Using VASP 6.6.1, I obtained the maximum atomic spin moments of 13 crystals that contain indium at the r2SCAN level. These calculated values are listed in the table. For the geometries, I used structures relaxed beforehand with a different method, PBE+U. Unlike the other columns, the mean atomic mass is not a result of the calculations but is fixed by the formula.

| crystal | structure | mean atomic mass (u) | max. spin moment of an atom (μB) |
|---|---|---|---|
| Mn3Cr2InO9 | P6_3cm | 35.17 | 3.8 |
| InNiCu2F7 | Imma | 39.42 | 1.8 |
| CrInTl2F6 | Fm-3m | 68.96 | 2.9 |
| In2FeNiO6 | C2/c | 44.02 | 4.0 |
| SrMnInF7 | C2/c | 39.04 | 4.6 |
| MnIn3Ni2O9 | Cmcm | 44.05 | 2.3 |
| ScCrInO5 | Cmc2_1 | 36.47 | 2.1 |
| V2AlInO8 | P-3m1 | 30.97 | 0.0 |
| Li4In3FeO8 | C2/m | 34.75 | 4.1 |
| Mn6InO8 | R-3m | 38.16 | 4.3 |
| InFe6O8 | Fm-3m | 38.53 | 3.6 |
| TiInFeO5 | P-1 | 37.32 | 4.1 |
| KInCoO3 | Cmcm | 43.47 | 2.6 |

I see no systematic connection between the mean atomic mass and the maximum atomic spin moment in these data. The maximum atomic spin moment ranges from 0.0 μB for V2AlInO8 to 4.6 μB for SrMnInF7. The 4 crystals that contain iron have a mean maximum atomic spin moment of 3.9 μB, compared with 2.7 μB for the remaining ones.

These calculations leave open whether each crystal can be made. Some of the structures exist only on paper.